Below are maximum gap near the Fermi level, defect formation energy and maximum atomic spin moment for 12 tin vacancies in crystals that contain oxygen, as obtained from calculations with PBE in VASP 6.6.1.

| crystal | crystal structure | defect | max. gap near the Fermi level (eV) | defect formation energy (eV) | max. spin moment of an atom (μB) |
|---|---|---|---|---|---|
| HfSi2SnO8 | I-4m2 | Sn vacancy, cell of 47 atoms | 2.564 | 11.68 | 0.3 |
| Mg2GeSnO6 | R3 | Sn vacancy, cell of 39 atoms | 2.228 | 9.82 | 0.5 |
| SnSiO4 | P-42_1m | Sn vacancy, cell of 23 atoms | 1.663 | 9.39 | 0.5 |
| ZrGeSn2O8 | I-4 | Sn vacancy (4-fold site), cell of 23 atoms | 1.503 | 10.02 | 0.6 |
| Zn2GeSnO6 | R3 | Sn vacancy, cell of 39 atoms | 1.343 | 8.70 | 0.3 |
| SiSn3O8 | C2/m | Sn vacancy (site 2 of 2), cell of 35 atoms | 1.270 | 10.09 | 0.5 |
| MgCdSn2O6 | R3 | Sn vacancy (site 2 of 2), cell of 39 atoms | 1.105 | 10.10 | 0.5 |
| SnO2 | P4_2/mnm | Sn vacancy, +3% biaxial strain in the (001) plane, cell of 23 atoms | 0.873 | 6.63 | 0.5 |
| GeSnO4 | P2_1/c | Sn vacancy, cell of 35 atoms | 0.773 | 10.77 | 0.5 |
| ZnCdSn2O6 | R3 | Sn vacancy (site 2 of 2), cell of 39 atoms | 0.752 | 9.47 | 0.5 |
| GeSn3O8 | Pmm2 | Sn vacancy (site 1 of 6), cell of 23 atoms | 0.647 | 10.95 | 0.6 |
| CdSnO3 | C2/m | Sn vacancy, cell of 29 atoms | 0.496 | 9.96 | 0.7 |

The defect formation energy ranges from 6.63 eV for the Sn vacancy in SnO2 to 11.68 eV for the Sn vacancy in HfSi2SnO8. Defect formation energy and maximum atomic spin moment show no consistent connection in these data. The Sn vacancy in Mg2GeSnO6 and the Sn vacancy in CdSnO3 have nearly the same defect formation energy (9.82 eV and 9.96 eV) but clearly different maximum atomic spin moments (0.5 μB and 0.7 μB). Conditions: neutral defects, energies relative to the pure elements as the source and sink of atoms.